## Computed band gap, effective hole mass and density for crystals that contain nitrogen

Calculations with PBE in VASP provided the band gap, effective hole mass and density of 20 crystals that contain nitrogen, which are listed in the table below. The column with the mean atomic mass is derived from the formula and not from any calculation.

```
crystal        structure  band gap (eV)  hole mass (mₑ)  mean atomic mass (u)  density (g/cm³)
Sc4AlGa3N8           P-4          2.539           3.917                    33             4.21
Hf2N2O                Cc          2.419           1.105                    80            10.51
Y3Sc2Al6InN12       P31m          1.972           1.083                    33             4.08
YAlInN3             P2_1          1.941           1.880                    45             5.19
Ca3Ga2N4            C2/c          1.917           0.543                    35             4.15
Ti3Si3N8             P-6          1.912           1.801                    24             3.27
HfGePb2N4             Cm          1.849           0.856                    90             8.92
ScAl2InN4            R3m          1.552           0.695                    34             5.40
YGaBN3              P3m1          1.299           0.606                    35             4.91
La4S3N2             Pnnm          1.182           1.266                    76             5.23
ScAl2In3N6            Cm          1.116           1.375                    44             5.26
Y3Al3In2N8            Pm          0.943           1.361                    43             4.98
Y6GaInN8            C2/m          0.875           0.652                    52             6.20
Nb3Al3N8            R-3m          0.864           0.605                    34             5.09
Y2ScAlN4            Pmm2          0.781           0.359                    38             4.37
Y2ScAl3N6           C2/m          0.776           0.457                    32             4.84
La4Te3N2            Pnnm          0.711           0.719                   107             5.89
Al2Ga3SbN6            Cm          0.361           0.794                    39             5.26
Al2GaIn3N6          P3m1          0.354           0.324                    46             5.67
B2PN                Ima2          0.315           0.308                    17             3.12
```

The effective hole mass ranges from 0.308 mₑ for B2PN to 3.917 mₑ for Sc4AlGa3N8. The table shows a tendency for the band gap to be larger in crystals whose effective hole mass is larger. Y3Al3In2N8 and Ca3Ga2N4 run against this tendency. Y3Al3In2N8 has the larger effective hole mass of the two (1.361 mₑ and 0.543 mₑ), while its band gap is smaller (0.943 eV and 1.917 eV).

With PBE, calculated volumes are usually slightly too large, and the densities correspondingly slightly too low.